Crystals that contain nitrogen: volume per atom, formation energy and density

The table below lists the volume per atom, formation energy and density of 10 crystals that contain nitrogen, which we calculate with rev-vdW-DF2 in VASP 6.6.1. Not every crystal here is known to exist outside of calculations, and this kind of calculation cannot settle whether it can be made.

| crystal | structure | volume per atom (Å³) | formation energy (eV/atom) | density (g/cm³) |
|---|---|---|---|---|
| Al3P5N8 | Pmm2 | 11.97 | 0.019 | 3.015 |
| B2SbN3 | Amm2 | 10.70 | -0.269 | 4.795 |
| B6PN5 | P-6m2 | 10.24 | -0.574 | 2.243 |
| HgGePN | P-6m2 | 19.22 | 1.215 | 6.874 |
| Al4In2AsN5 | P3m1 | 14.01 | -0.867 | 4.767 |
| P4IN | P3m1 | 20.03 | 0.268 | 3.659 |
| TiTaCN | R3m | 10.40 | -1.227 | 10.170 |
| CaInH2N | P-6m2 | 20.17 | 0.064 | 2.814 |
| InAlN2 | Pmma | 16.95 | -0.243 | 4.158 |
| GaIn2N3 | Cmcm | 13.79 | -0.006 | 6.852 |

Where the formation energy is higher, the volume per atom is mostly larger too. Compared with Al4In2AsN5, Al3P5N8 has a higher formation energy, 0.019 eV/atom against -0.867 eV/atom, but a volume per atom that is smaller, 11.97 Å³ against 14.01 Å³. Averaged over the 4 crystals that contain phosphorus, the formation energy is 0.232 eV/atom, compared with -0.425 eV/atom for the rest.